Calculated Fermi velocity, formation energy and density of crystals that contain titanium

The table lists the Fermi velocity, formation energy and density of 12 crystals that contain titanium. All values were calculated with RPBE in the unnamed plane-wave code.

| crystal | structure | mean Fermi velocity (×10⁵ m/s) | formation energy (eV/atom) | density (g/cm³) |
|---|---|---|---|---|
| TiAlRh2 | P4/mmm | 2.86 | -0.916 | 7.984 |
| TiMoN2 | P-6m2 | 2.43 | -0.732 | 7.156 |
| ZrTiH2 | Pmmm | 2.78 | -0.310 | 4.956 |
| TiAlCo2 | P4/mmm | 3.40 | -0.518 | 6.270 |
| TiSi2 | fluorite | 3.78 | 0.170 | 3.207 |
| TiAlIr2 | P4/mmm | 4.97 | -0.893 | 12.904 |
| TiWBC | R3m | 4.41 | -0.459 | 9.714 |
| TiWPC | R3m | 3.73 | -0.510 | 8.754 |
| Ti2NiRu | P4/mmm | 2.81 | -0.534 | 7.327 |
| TiWCN | R3m | 6.04 | -0.586 | 10.368 |
| TiAlCu2 | P4/mmm | 3.27 | -0.180 | 5.801 |
| TiWCO | R3m | 5.16 | -0.988 | 9.798 |

Crystals with a higher density mostly have a higher Fermi velocity as well. This is a tendency, not a strict rule. One exception is Ti2NiRu against TiSi2. Ti2NiRu has the higher density (7.327 g/cm³ against 3.207 g/cm³). Yet its Fermi velocity is lower: 2.81 ×10⁵ m/s against 3.78 ×10⁵ m/s. In TiAlCo2 3.40 ×10⁵ m/s, TiAlRh2 2.86 ×10⁵ m/s, TiAlIr2 4.97 ×10⁵ m/s, one element moves down its group. The Fermi velocity rises at some steps and falls at others.

Measured volumes are usually slightly smaller than those from RPBE. So measured densities are usually slightly higher.